The table lists the effective electron mass, band gap and formation energy of 15 crystals of three elements, calculated with HSE06 in VASP 6.6.1. The column of mean atomic mass is derived from the formula alone and involves no calculation.

| crystal | structure | electron mass (mₑ) | band gap (eV) | mean atomic mass (u) | formation energy (eV/atom) |
|---|---|---|---|---|---|
| Al2PN | P3m1 | 0.215 | 0.33 | 24.74 | -0.7694 |
| KNbO3 | R3m | 0.819 | 3.90 | 36.00 | -2.6529 |
| SrNiO3 | P6_3mc | 1.569 | 3.08 | 38.86 | -1.7473 |
| CsNO3 | R3m | 2.128 | 5.27 | 38.98 | -1.0121 |
| MgCdO2 | R3m | 0.282 | 2.18 | 42.18 | -1.8287 |
| AlAgS2 | P3m1 | 0.216 | 2.86 | 49.74 | -0.8131 |
| Sr2NF | Fd-3m | 0.371 | 2.49 | 52.06 | -1.9073 |
| Zn2SeO | P-4m2 | 0.150 | 1.46 | 56.43 | -1.0723 |
| BeGeAs2 | I-42d | 0.308 | 1.32 | 57.87 | -0.2684 |
| Ba4ClF7 | Pm | 0.501 | 7.48 | 59.81 | -3.8103 |
| SrHfO3 | I4/mcm | 0.581 | 5.65 | 62.82 | -3.5489 |
| CsNa2As | Heusler | 0.112 | 1.19 | 63.45 | -0.3246 |
| AgSbS2 | Pnma | 0.366 | 1.96 | 73.44 | -0.2220 |
| GaAuS2 | R-3m | 0.270 | 1.57 | 82.70 | -0.4668 |
| Sn4Se7S | R3m | 0.343 | 1.14 | 88.31 | -0.3851 |

- Where the band gap is larger, the formation energy is mostly lower.
- Compare AgSbS2 and Al2PN: the band gap is 1.96 eV for AgSbS2 and 0.33 eV for Al2PN, while the formation energy is -0.2220 eV/atom and -0.7694 eV/atom. So the crystal with the larger band gap here has the higher formation energy.
- At 7.48 eV, the band gap of Ba4ClF7 is the largest in the table. The smallest is that of Al2PN, at 0.33 eV.